The table that follows reports the electron affinity, band gap, surface energy and ionisation energy of 13 films that contain indium, each calculated with LDA in CP2K.

| crystal | crystal structure | film | electron affinity (eV) | band gap (eV) | surface energy (J/m²) | ionisation energy (eV) |
|---|---|---|---|---|---|---|
| InN(10-10) | wurtzite | 9.2 Å | 5.12 | 0.34 | 1.49 | 5.47 |
| GaIn2N3(100) | Cmc2_1 | 5.2 Å | 4.99 | 0.23 | 1.80 | 5.22 |
| AlGa2In2As5(010) | Cm | 6.1 Å | 4.88 | 0.23 | 0.78 | 5.11 |
| InAs(110) | zinc blende | 6.5 Å | 4.68 | 0.31 | 0.68 | 4.98 |
| GaInP2(11-20) | R3m | 4.0 Å | 4.50 | 0.55 | 0.77 | 5.06 |
| GaIn2As3(010) | Imm2 | 12.6 Å | 4.36 | 0.47 | 0.67 | 4.83 |
| In3As2P(100) | C2 | 12.6 Å | 4.36 | 0.69 | 0.70 | 5.05 |
| Al3InBAs5(11-20) | R3m | 7.9 Å | 4.24 | 0.92 | 0.65 | 5.16 |
| In2AsP(11-20) | P3m1 | 8.4 Å | 4.10 | 1.26 | 0.61 | 5.36 |
| AlIn3As4(010) | Cm | 8.4 Å | 4.02 | 1.09 | 0.68 | 5.11 |
| In3SbAsP(100) | Imm2 | 4.3 Å | 3.93 | 0.97 | 0.52 | 4.90 |
| In2IBr(010) | Amm2 | 9.3 Å | 3.87 | 1.31 | 0.23 | 5.18 |
| InBi(110) | zinc blende | 4.7 Å | 3.86 | 0.79 | 0.36 | 4.65 |

The largest electron affinity in the table belongs to InN(10-10) (5.12 eV), and the smallest belongs to InBi(110) (3.86 eV). There is a broad tendency for the surface energy to be higher in crystals whose electron affinity is larger. The trend does not hold for Al3InBAs5(11-20) and AlIn3As4(010). Although the electron affinity of Al3InBAs5(11-20), 4.24 eV, is larger than that of AlIn3As4(010), 4.02 eV, its surface energy is lower, at 0.65 J/m² against 0.68 J/m². The mean electron affinity is 4.68 eV among the 4 crystals that contain gallium and 4.24 eV among the rest.